# Crystals that contain tin and their density and minimum optical phonon frequency

For 9 crystals that contain tin, the table gives density and minimum optical phonon frequency. The values come from PBE calculations run in GPAW.

| crystal | structure | density (g/cm³) | min. optical phonon at Γ (cm⁻¹) |
|---|---|---|---|
| Si7Sn | P-43m | 2.956 | 96.96 |
| GeSnS2 | Cm | 4.576 | 74.71 |
| Al2Sn | CdI2 type | 4.578 | 47.76 |
| GeSnS2 | R-3m | 4.741 | -90.72 |
| Ge3Sn | P3m1 | 5.198 | 43.15 |
| Ge5Sn3 | P3m1 | 5.261 | 30.74 |
| ZrTiSn2O6 | P4mm | 5.487 | -56.16 |
| CuAg2Sn | Heusler | 9.136 | 83.41 |
| Hg2Sn | antifluorite | 9.714 | 54.89 |

Of all entries, Hg2Sn has the highest density (9.714 g/cm³) and Si7Sn the lowest (2.956 g/cm³). The density and the minimum optical phonon frequency of these crystals vary independently, as far as the table shows.

A negative phonon frequency in this table marks an imaginary mode, and such a mode shows that the structure is not stable in this form.